# Minimum direct gaps in crystals of space group Pmn2_1 that contain oxygen, computed values

Using VASP with HSE06, minimum direct gaps were calculated for 6 crystals of space group Pmn2_1 that contain oxygen. The table gives the results. Relaxation of the structures was done separately, with PBEsol, before the runs listed here. Mean atomic mass follows from the chemical formula alone and is given for comparison.

```
crystal  mean atomic mass (u)  minimum direct gap (eV)
HfTiO4                   48.4                    5.130
InHO2                    37.0                    3.724
ZrTiO4                   33.8                    5.008
GaHO2                    25.7                    5.280
Li3VO4                   17.0                    5.719
AlHO2                    15.0                    8.023
```

The minimum direct gap mostly runs against the mean atomic mass here, with some exceptions. HfTiO4 and InHO2 go against this: HfTiO4 has the higher mean atomic mass (48.4 u against 37.0 u), yet its minimum direct gap is larger, 5.130 eV against 3.724 eV.

Each step down the group decreases the minimum direct gap, as the series shows: AlHO2 8.023 eV, GaHO2 5.280 eV, InHO2 3.724 eV. At 8.023 eV, the minimum direct gap of AlHO2 is the largest in the set, while InHO2 sits at the bottom with 3.724 eV.